Crystals of space group R3 that contain palladium: elastic constant C13, elastic constant C33, Young's modulus and lattice parameter a

For 9 crystals of space group R3 that contain palladium I have put together the elastic constant C13, elastic constant C33, Young's modulus and lattice parameter a below. None of these numbers are measured. They come from PET-OMat-S calculations run in UPET.

```
crystal     C13 (GPa)  C33 (GPa)  Young's modulus (GPa)  a (Å)
Co6NiPdSi8     143.47      342.9                  243.4   6.32
Co3PdSi4       139.85      331.2                  217.3   6.38
Co3PdSi3Ge     129.26      297.2                  190.3   6.44
Fe3PdPt3       124.68      280.1                  160.4   7.19
Fe3PdIr3       118.78      351.4                  234.5   7.11
Fe3Co3Pd       102.99      260.2                  124.6   6.79
Pd4SiGe3       100.88      179.1                   45.9   7.21
Co3PdPt3        95.55      301.2                  188.6   7.10
Co3Ni3Pd        87.91      333.3                  214.3   6.70
```

Pd4SiGe3 has the largest lattice parameter a in the table, at 7.21 Å. The smallest lattice parameter a belongs to Co6NiPdSi8, at 6.32 Å. The Young's modulus and the lattice parameter a mostly move in opposite directions here, with a higher Young's modulus usually meaning a smaller lattice parameter a. An example that does not fit is Fe3PdIr3, whose Young's modulus of 234.5 GPa is higher than the 190.3 GPa of Co3PdSi3Ge, while its lattice parameter a, at 7.11 Å, is larger than the 6.44 Å of Co3PdSi3Ge. Among the 6 crystals that contain cobalt, the lattice parameter a averages 6.62 Å, while the other crystals average 7.17 Å.